Below are 11 sheets that contain tellurium with their mean nearest-neighbour distance and energy above the bulk. The values come from calculations with r2SCAN+D3(BJ), run in VASP.

| crystal | form | mean nearest-neighbour distance (Å) | energy above the bulk (J/m²) |
|---|---|---|---|
| Mo2TeSe2S | single layer | 2.49 | 0.39 |
| PtTe | 2 layers | 2.60 | 0.74 |
| GeTeSe | single layer | 2.65 | 0.34 |
| TaPtTe5 | single layer | 2.73 | 0.40 |
| CrGeTe3 | 2 layers | 2.58 | 0.34 |
| HfTeSe | 5 layers | 2.74 | 0.35 |
| In4TeSeS2 | single layer | 2.58 | 0.23 |
| TiTe2 | single layer | 2.77 | 0.42 |
| HfPtTeSe3 | single layer | 2.57 | 0.41 |
| MoTeS | 4 layers | 2.52 | 0.69 |
| InTe | single layer | 2.81 | 0.23 |

Knowing the energy above the bulk of a crystal here says little about its mean nearest-neighbour distance.